The table lists the formation energy and lattice parameter c of 9 crystals of space group P-62m that contain silicon, calculated with r2SCAN in the unnamed plane-wave code. No calculation enters the mean atomic mass, which is fixed by the chemical formula.

```
crystal  mean atomic mass (u)  formation energy (eV/atom)  c (Å)
TiPdSi                   60.8                       −0.84  3.731
ZrTiSi                   55.7                       −0.85  3.704
PdPtSi                  109.9                       −0.74  3.651
Pt2Si                   139.4                       −0.65  3.611
TiTaSi                   85.6                       −0.66  3.549
Pd2Si                    80.3                       −0.69  3.472
Ta6Si2B                 128.1                       −0.48  3.353
TaMoSi                  101.7                       −0.57  3.313
Ni2Si                    48.5                       −0.53  2.754
```

Crystals with a larger lattice parameter c tend to have a lower formation energy. Pt2Si departs from this trend. Its lattice parameter c is larger than that of Pd2Si (3.611 Å against 3.472 Å), yet its formation energy is higher (−0.65 eV/atom against −0.69 eV/atom). Going down the group (Ni2Si 2.754 Å, Pd2Si 3.472 Å, Pt2Si 3.611 Å), the lattice parameter c increases at every step. The 3 crystals that contain titanium have a mean lattice parameter c of 3.661 Å, compared with 3.359 Å for the others.